Calculated surface energy and work function for films with (100) faces

The surface energy and work function of 13 films with (100) faces were computed at the PBEsol level with GPAW. The table below collects the results.

```
crystal        crystal structure    film  surface energy (J/m²)  work function (eV)
LuC2(100)                 I4/mmm   5.3 Å                   1.49                 3.5
PdF2(100)               P4_2/mnm   7.2 Å                   0.47                 6.6
NaGa4(100)                I4/mmm   6.3 Å                   0.72                 3.9
TiAl3(100)                I4/mmm   9.5 Å                   1.99                 4.4
PtRu3(100)                  Imm2   4.1 Å                   3.09                 4.7
ZrGa3(100)                I4/mmm   3.9 Å                   1.66                 4.0
Cu2Pt(100)                P2_1/m   8.9 Å                   2.05                 5.3
WP2(100)                    C2/m  11.1 Å                   1.79                 4.7
TiNiGe(100)                 Pnma  12.3 Å                   2.54                 3.0
FeP(100)                    Pnma   7.6 Å                   2.88                 5.0
HfNbO4(100)                I-4m2   7.9 Å                   0.86                 3.0
ZrCo2Si2(100)             I4/mmm   5.6 Å                   2.86                 4.6
V2Al5(100)                P4/mbm   4.5 Å                   2.13                 4.2
```

Of all entries, the surface energy of PtRu3(100) was highest (3.09 J/m²), and that of PdF2(100) was lowest (0.47 J/m²). Comparing surface energy with work function for these crystals gave no clear tendency in either direction.